For this exercise we computed the ionisation energy, net spin moment per atom, energy above the bulk and band gap of 9 single layers with rVV10, using the unnamed code, and collected the results in the following table.

| crystal | ionisation energy (eV) | net moment per atom (μB) | energy above the bulk (J/m²) | band gap (eV) |
|---|---|---|---|---|
| FeCl3 | 7.258 | 1.25 | 0.25 | 0.38 |
| CrClO | 5.904 | 1.00 | 0.29 | 0.83 |
| CoCl2 | 6.581 | 1.00 | 0.27 | 0.52 |
| CrH2O2 | 2.837 | 0.80 | 0.84 | 0.21 |
| NiBr2 | 6.153 | 0.67 | 0.29 | 0.82 |
| Cr2SiGeTe6 | 5.097 | 0.60 | 0.37 | 0.41 |
| CrSiTe3 | 5.109 | 0.60 | 0.37 | 0.52 |
| Cr2SiGeSe6 | 5.758 | 0.60 | 0.38 | 0.88 |
| MnSb2F12 | 7.938 | 0.33 | 0.26 | 1.30 |

The ionisation energy is highest for MnSb2F12, at 7.938 eV, and lowest for CrH2O2, at 2.837 eV. Crystals with a higher energy above the bulk tend to have a lower ionisation energy.

You can see an exception in Cr2SiGeSe6 and Cr2SiGeTe6: Cr2SiGeSe6 has the higher energy above the bulk of the two, 0.38 J/m² compared with 0.37 J/m², and still its ionisation energy (5.758 eV) is higher than that of Cr2SiGeTe6 (5.097 eV). For the 5 crystals in the table that contain chromium, the ionisation energy averages 4.941 eV. The other crystals have a mean ionisation energy of 6.982 eV.